# Tantalum-doped crystals that contain molybdenum: change in volume per atom and distance to the site's neighbours

Here we collect calculated values of the change in volume per atom and distance to the site's neighbours for 11 tantalum-doped crystals that contain molybdenum. Every value comes from PET-OMAD-S calculations run in UPET 0.3.1.

```json
[
  {"crystal": "ReMoO6", "crystal structure": "P4mm", "defect": "Ta-doped, cell of 32 atoms", "change in volume (%)": 1.3, "mean distance to neighbours (Å)": 1.95},
  {"crystal": "LiInMo3O8", "crystal structure": "P3m1", "defect": "Ta-doped, cell of 26 atoms", "change in volume (%)": 1.0, "mean distance to neighbours (Å)": 2.03},
  {"crystal": "Li2ZrMoO6", "crystal structure": "R3", "defect": "Ta-doped, cell of 40 atoms", "change in volume (%)": 0.9, "mean distance to neighbours (Å)": 2.00},
  {"crystal": "WMoO6", "crystal structure": "P4/nmm", "defect": "Ta-doped, cell of 32 atoms", "change in volume (%)": 0.8, "mean distance to neighbours (Å)": 1.93},
  {"crystal": "WMo2Si6", "crystal structure": "C222", "defect": "Ta-doped, cell of 36 atoms", "change in volume (%)": 0.6, "mean distance to neighbours (Å)": 2.63},
  {"crystal": "WMoSi4", "crystal structure": "P2", "defect": "Ta-doped, cell of 36 atoms", "change in volume (%)": 0.6, "mean distance to neighbours (Å)": 2.63},
  {"crystal": "IrMo3", "crystal structure": "P4_2/mmc", "defect": "Ta-doped, −1.2% biaxial strain in the (001) plane, cell of 32 atoms", "change in volume (%)": 0.3, "mean distance to neighbours (Å)": 2.87},
  {"crystal": "TiNb3Mo2C3", "crystal structure": "P3m1", "defect": "Ta-doped, cell of 36 atoms", "change in volume (%)": 0.3, "mean distance to neighbours (Å)": 2.16},
  {"crystal": "NbMoN2", "crystal structure": "P-6m2", "defect": "Ta-doped, cell of 32 atoms", "change in volume (%)": 0.0, "mean distance to neighbours (Å)": 2.19},
  {"crystal": "NbMoB4", "crystal structure": "P6/mmm", "defect": "Ta-doped, cell of 24 atoms", "change in volume (%)": -0.1, "mean distance to neighbours (Å)": 2.41},
  {"crystal": "ZrHfMo4", "crystal structure": "F-43m", "defect": "Ta-doped, cell of 24 atoms", "change in volume (%)": -0.9, "mean distance to neighbours (Å)": 3.12}
]
```

There is a tendency, rather than a strict rule, for a larger change in volume per atom to accompany a smaller distance to the site's neighbours. The trend does not hold for Ta-doped WMo2Si6 and Ta-doped NbMoN2. Although the change in volume per atom of Ta-doped WMo2Si6 is larger (0.6 % against 0.0 %), its distance to the site's neighbours of 2.63 Å is larger than the 2.19 Å of Ta-doped NbMoN2. The 4 crystals that contain oxygen have a mean change in volume per atom of 1.0 %, the others a mean of 0.1 %. Of the crystals listed, Ta-doped ReMoO6 has the largest change in volume per atom (1.3 %) and Ta-doped ZrHfMo4 the smallest (-0.9 %).